### Young's modulus, net spin moment per atom and elastic constant C11 of crystals with the rock-salt structure from calculation

For this numerical experiment the Young's modulus, net spin moment per atom and elastic constant C11 of 10 crystals with the rock-salt structure were calculated with PBE, using VASP 6.6.1, and the results are collected in the following table.

```
crystal  Young's modulus (GPa)  net moment per atom (μB)  C11 (GPa)
VN                       413.7                      0.00      612.5
CrC                      285.9                      0.69      465.7
TbN                      266.3                      3.03      294.4
TbO                      207.0                      2.83      274.8
EuO                      157.4                      3.47      201.4
ErS                      127.5                      1.12      184.2
NdS                       95.9                      1.83      168.3
EuS                       95.5                      3.48      137.4
EuSe                      78.1                      3.49      116.1
EuTe                      57.7                      3.49       91.8
```

Splitting the table into the 4 crystals that contain europium and the rest, we obtain mean net spin moment per atom values of 3.48 μB and 1.58 μB, respectively. Crystals with a higher elastic constant C11 tend to have a smaller net spin moment per atom, although the trend is not strict. An exception to the trend appears when TbN is compared with ErS. The elastic constant C11 of TbN, 294.4 GPa, is higher than that of ErS, 184.2 GPa, and still its net spin moment per atom is larger, 3.03 μB against 1.12 μB.